**Density of states near the Fermi level and work function for films that contain niobium**

This table gives the density of states near the Fermi level and work function of 8 films that contain niobium. The values come from rev-vdW-DF2 calculations run in VASP. These calculations start from structures relaxed with PBE.

```
crystal         crystal structure                    film  DOS within 0.2 eV of the Fermi level (states/eV per atom)  work function (eV)
TaNbAsP(010)                 Imm2                   6.8 Å                                                      0.596               4.891
NbC(110)              zinc blende                   6.8 Å                                                      0.330               4.246
TaNb2N3(10-10)                  –  8 Å, Ta at the surface                                                      0.477               4.223
TiNbN2(11-20)               P-6m2                   8.9 Å                                                      0.672               4.167
NbN(10-10)              NiAs type                   7.8 Å                                                      0.478               3.884
TiTaNbC3(010)                Imm2                   4.4 Å                                                      0.456               3.756
ZrTiNb2N4(010)               C2/m                   7.8 Å                                                      0.583               3.716
Nb4N5(001)                   I4/m                   6.4 Å                                                      0.366               3.423
```

The largest value of the density of states near the Fermi level is 0.672 states/eV per atom, for TiNbN2(11-20). The smallest is 0.330 states/eV per atom, for NbC(110). No clear link between the density of states near the Fermi level and the work function appears in these data. Among the crystals, 3 contain titanium. Their mean density of states near the Fermi level is 0.570 states/eV per atom, against 0.449 states/eV per atom for the rest.